For this exercise we computed the density of states near the Fermi level and mean nearest-neighbour distance of 11 films with (111) faces that contain silver with PBEsol, using GPAW, and collected the results in the following table.

<table>
<tr><th>crystal</th><th>film</th><th>DOS within 0.2 eV of the Fermi level (states/eV per atom)</th><th>mean nearest-neighbour distance (Å)</th></tr>
<tr><td>Cu2Ag3(111)</td><td>12 Å, Cu at the surface</td><td>0.31</td><td>2.685</td></tr>
<tr><td>Ag2Mo9(111)</td><td>10 Å, Ag at the surface</td><td>0.92</td><td>2.626</td></tr>
<tr><td>Cu3Ag2(111)</td><td>10 Å, Ag at the surface</td><td>0.29</td><td>2.517</td></tr>
<tr><td>Ag3Au2(111)</td><td>12 Å, Au at the surface</td><td>0.29</td><td>2.863</td></tr>
<tr><td>Ni2Ag3Pt3(111)</td><td>9 Å, Pt at the surface</td><td>1.21</td><td>2.660</td></tr>
<tr><td>Ag2Au3(111)</td><td>12 Å, Ag at the surface</td><td>0.30</td><td>2.878</td></tr>
<tr><td>Al2Ag3(111)</td><td>12 Å, Al at the surface</td><td>0.34</td><td>2.815</td></tr>
<tr><td>AlAg(111)</td><td>10 Å, Al at the surface</td><td>0.40</td><td>2.791</td></tr>
<tr><td>CuAg(111)</td><td>9 Å, Cu at the surface</td><td>0.30</td><td>2.643</td></tr>
<tr><td>FeAg(111)</td><td>9 Å, Fe at the surface</td><td>1.34</td><td>2.710</td></tr>
<tr><td>Ag(111)</td><td>9 Å, Ag at the surface</td><td>0.31</td><td>2.848</td></tr>
</table>

If you compare the mean nearest-neighbour distance with the density of states near the Fermi level, you will not find a consistent pattern in this table. The mean nearest-neighbour distance ranges from 2.517 Å for Cu3Ag2(111) up to 2.878 Å for Ag2Au3(111).